### Computed density and lattice parameter a for crystals of space group Pm-3m that contain lead

We calculated the density and lattice parameter a of 9 crystals of space group Pm-3m that contain lead. The method was PBE. The calculations ran in VASP. Note the difference between the columns. The mean atomic mass follows from the formula, not from the calculations.

```
crystal,density (g/cm³),mean atomic mass (u),a (Å)
Ta3PbO,15.4,153.2,4.35
ZrPb3H,10.3,142.8,4.87
TiPb3O,9.6,137.1,4.90
Zr3W3Pb,10.1,147.5,5.53
Sn3PbS4,5.6,86.4,5.89
Ca3Pb2,4.2,106.9,5.96
Y4Pb3,6.8,139.6,6.21
HfPb3I3,7.3,168.7,6.46
Ba3Pb2,4.6,165.3,6.66
```

The lattice parameter a and the density tend to move in opposite directions. There may be exceptions. An exception is HfPb3I3. Its lattice parameter a of 6.46 Å is larger than the 5.89 Å of Sn3PbS4. Its density of 7.3 g/cm³ is higher than the 5.6 g/cm³ of Sn3PbS4. The largest lattice parameter a in the table belongs to Ba3Pb2, at 6.66 Å. The smallest belongs to Ta3PbO, at 4.35 Å.